## Computed band gap and electron affinity for single layers

The table collects WC results from GPAW 26.7.0 for the band gap and electron affinity of 16 single layers. The structures come from a prior relaxation with PBE.

| crystal | band gap (eV) | electron affinity (eV) |
|---|---|---|
| H3ClO | 7.1 | 0.3 |
| H3BrO | 6.5 | 0.6 |
| ZnCdCl4 | 4.1 | 3.9 |
| SnO | 3.0 | 2.4 |
| CaZnH4O4 | 2.9 | 1.4 |
| Zn2CdHgCl8 | 2.7 | 4.9 |
| ZnHgCl4 | 2.5 | 4.9 |
| PbO | 2.5 | 2.1 |
| PtSn3S8 | 1.5 | 5.0 |
| MoSe2 | 1.4 | 3.9 |
| ZrHf2SeS5 | 0.9 | 5.3 |
| HfSeS | 0.5 | 5.3 |
| CrSiTe3 | 0.5 | 4.5 |
| Zr2TiSe2S4 | 0.3 | 5.5 |
| MnPtSe4 | 0.3 | 5.1 |
| ZrSnS4 | 0.2 | 6.4 |

With 6.4 eV, ZrSnS4 tops the table in electron affinity, and H3ClO comes last with 0.3 eV. In most cases, the crystal with the larger electron affinity has the smaller band gap.

Compared with MoSe2, Zn2CdHgCl8 has a larger electron affinity (4.9 eV against 3.9 eV) but a larger band gap (2.7 eV against 1.4 eV), contrary to the trend. The mean electron affinity is 0.8 eV among the 3 crystals that contain hydrogen and 4.6 eV among the others.